### Outward shift of the neighbours, gap between filled and empty levels, defect formation energy and maximum shift of a host atom of point defects in crystals that contain selenium: calculated values

The table lists the outward shift of the neighbours, gap between filled and empty levels, defect formation energy and maximum shift of a host atom of 7 point defects in crystals that contain selenium, which I calculated with rev-vdW-DF2 in VASP 6.6.1.

| crystal | crystal structure | defect | mean outward shift of neighbours (Å) | gap between filled and empty levels (eV) | defect formation energy (eV) | max. shift of a host atom (Å) |
|---|---|---|---|---|---|---|
| W2TeSe3 | P-3m1 | Te vacancy, cell of 35 atoms | -0.1 | 0.568 | 2.0 | 0.163 |
| MoTeSe | P-6m2 | Te-on-Mo antisite (next to 6 Se), cell of 24 atoms | 0.2 | 0.046 | 4.4 | 0.189 |
| Mo4Se7S | P3m1 | Se-on-Mo antisite (site 1 of 4), cell of 36 atoms | 0.2 | 0.000 | 4.9 | 0.208 |
| GeSe | R3m | Se-on-Ge antisite, cell of 32 atoms | 0.2 | 0.000 | 1.9 | 0.211 |
| PdPtSe2S2 | P2_1 | Pt vacancy, cell of 23 atoms | 0.1 | 0.000 | 1.8 | 0.254 |
| GeSb2Se4 | R3m | Se-on-Ge antisite, cell of 28 atoms | 0.2 | 0.094 | 1.2 | 0.262 |
| CdPbSe2 | P3m1 | Cd-on-Pb antisite (site 2 of 2), cell of 32 atoms | 0.1 | 0.799 | 0.5 | 0.362 |

The largest maximum shift of a host atom I found is that of the Cd-on-Pb antisite in CdPbSe2 (0.362 Å). The smallest maximum shift of a host atom is that of the Te vacancy in W2TeSe3 (0.163 Å). Broadly, the defect formation energy falls as the maximum shift of a host atom rises across the table, though not in every case. The Se-on-Mo antisite in Mo4Se7S and the Te vacancy in W2TeSe3 go against this. The Se-on-Mo antisite in Mo4Se7S has the larger maximum shift of a host atom of the two (0.208 Å against 0.163 Å), but its defect formation energy of 4.9 eV is higher than the 2.0 eV of the Te vacancy in W2TeSe3. The Se-on-Mo antisite in Mo4Se7S and the Se-on-Ge antisite in GeSe are almost equal in maximum shift of a host atom, at 0.208 Å and 0.211 Å. Their defect formation energies, 4.9 eV and 1.9 eV, are clearly apart. The pure elements serve as the reference for exchanged atoms, and all defects are neutral.